The table below lists the formation energy, volume per atom and lattice parameter c of 17 crystals with the wurtzite structure, all calculated with PET-OMAD-S in UPET.

```
crystal  formation energy (eV/atom)  volume per atom (Å³)   c (Å)
InSb                         -0.072                  34.6  7.5692
ScTe                         -0.717                  32.4  8.2326
LiI                          -1.333                  31.8  7.2534
GeSn                          0.037                  28.5  7.1104
CdSe                         -0.565                  28.2  7.0263
InP                          -0.200                  25.4  6.8154
LuS                          -1.485                  25.0  7.2729
CdS                          -0.634                  24.8  6.7163
GaAs                         -0.307                  22.7  6.5859
MgS                          -1.427                  22.5  6.4142
ZnSe                         -0.670                  22.4  6.5378
SnC                           0.752                  15.9  5.8182
HfN                          -1.529                  14.3  5.6899
WC                            0.524                  12.5  5.9004
MoN                          -0.315                  11.5  6.2012
GaN                          -0.611                  11.4  5.1873
CuH                           0.077                   7.7  4.5927
```

There is a tendency, rather than a strict rule, for a larger lattice parameter c to accompany a larger volume per atom. The trend does not hold for LuS and GeSn. Although the lattice parameter c of LuS is larger (7.2729 Å against 7.1104 Å), its volume per atom of 25.0 Å³ is smaller than the 28.5 Å³ of GeSn. For the lattice parameter c, the extremes are ScTe (8.2326 Å) and CuH (4.5927 Å), the former being the largest and the latter the smallest.